**Computed minimum direct gaps of some crystals that contain carbon**

Using the unnamed code, the minimum direct gaps of 13 crystals that contain carbon were calculated with HSE06. The results are set out in the table below. Before these calculations, the structures were relaxed with PBE. Unlike the other columns, the mean atomic mass was not calculated but taken from the formula.

```
crystal,mean atomic mass (u),minimum direct gap (eV)
GeSnC6 (P-42m),32.93,1.829
SnC (R3m),65.36,1.492
SiC3 (R3m),16.03,4.165
ScAl3C3 (P6_3/mmc),23.13,2.350
Si4SnC5 (R3m),29.11,3.387
ZrSiC2 (P6_3mc),35.83,1.282
TiZnCO (R3m),35.31,1.913
HgSnCO (R3m),86.83,0.314
HfC (R3m),95.25,1.416
Si4SnC5 (I-4m2),29.11,2.087
SiC (R-3m),20.05,2.662
SiSn3C4 (P-43m),54.03,2.487
Si4GeC5 (R3m),24.50,4.265
```

There is a tendency for minimum direct gap and mean atomic mass to run in opposite directions: a larger minimum direct gap generally comes with a lower mean atomic mass. Not every pair fits, however. For SiSn3C4 and GeSnC6 the minimum direct gap is 2.487 eV and 1.829 eV, and the mean atomic mass is 54.03 u and 32.93 u, so the larger minimum direct gap here goes with the higher mean atomic mass.